# Table of elastic constant C33 and shear modulus for crystals that contain boron

Below are the elastic constant C33 and shear modulus of 10 crystals that contain boron. All values were calculated with rVV10 using the unnamed code.

| crystal | C33 (GPa) | shear modulus (GPa) |
|---|---|---|
| AlBP2 (P-4m2) | 226.2 | 76.5 |
| BN (R3m) | 36.7 | 93.5 |
| BN (P-6m2) | 36.5 | 92.8 |
| BN (P6_3/mmc) | 36.2 | 89.9 |
| B6PN5 (R32) | 32.7 | 70.6 |
| B3AsN2 (P6_3/mmc) | 32.0 | 31.3 |
| BP (P6_3/mmc) | 28.5 | 46.3 |
| BP (R3m) | 25.9 | 43.8 |
| InBPN (P-6m2) | 22.3 | 24.4 |
| GaBP2 (P-6m2) | 22.1 | 23.8 |

The elastic constant C33 is highest for AlBP2 and lowest for GaBP2, with values of 226.2 GPa and 22.1 GPa. As a rough rule here, the higher the elastic constant C33, the higher the shear modulus. The trend does not hold for AlBP2 compared with BN (P-6m2). With 226.2 GPa against 36.5 GPa, AlBP2 has the higher elastic constant C33, but its shear modulus of 76.5 GPa is lower than that of BN (P-6m2), which is 92.8 GPa.